A table of formation energy and density for crystals of four elements

This table gathers calculated values of formation energy and density for 13 crystals of four elements. The calculations used PBEsol+D3 and were run in GPAW. Mean atomic masses are taken from the chemical formulas rather than from the calculations.

| crystal | structure | formation energy (eV/atom) | mean atomic mass (u) | density (g/cm³) |
|---|---|---|---|---|
| AlGaInN3 | P3m1 | −0.639 | 42.26 | 5.67 |
| Mg3ZnSe2S2 | Cmm2 | −1.187 | 45.04 | 3.29 |
| Al3Ga3As2P4 | Cm | −0.436 | 46.99 | 3.71 |
| MgAlGaSe4 | I-4 | −0.870 | 62.41 | 4.28 |
| In2BAsP2 | Imm2 | −0.095 | 62.89 | 5.14 |
| ZnIn4CdS8 | F-43m | −0.748 | 63.82 | 4.96 |
| ZnAlGaSe4 | I-4 | −0.716 | 68.28 | 4.96 |
| Li4Mg4Bi3As | P-43m | −0.538 | 68.90 | 4.90 |
| GaAgSeS | I2_12_12_1 | −0.505 | 72.16 | 5.43 |
| ZnBeSn2As4 | I-42m | −0.161 | 76.44 | 5.54 |
| Cd2SnPbP4 | I-4 | −0.025 | 84.33 | 5.59 |
| AlGaInSb3 | P3m1 | −0.077 | 96.13 | 5.29 |
| ZnBePb2As4 | I-42m | −0.001 | 98.56 | 6.83 |

Among these crystals, ZnBePb2As4 has the highest density (6.83 g/cm³) and Mg3ZnSe2S2 the lowest (3.29 g/cm³). Crystals with a higher density tend to have a higher formation energy as well. The trend does not hold for AlGaInN3 and In2BAsP2. Although AlGaInN3 has the higher density (5.67 g/cm³ versus 5.14 g/cm³), its formation energy of −0.639 eV/atom is lower than the −0.095 eV/atom of In2BAsP2. Likewise, ZnIn4CdS8 combines a higher density than Al3Ga3As2P4 (4.96 g/cm³ compared with 3.71 g/cm³) with a formation energy that is lower (−0.748 eV/atom compared with −0.436 eV/atom). On average, the density is 4.16 g/cm³ for the 3 crystals that contain magnesium and 5.31 g/cm³ for the others.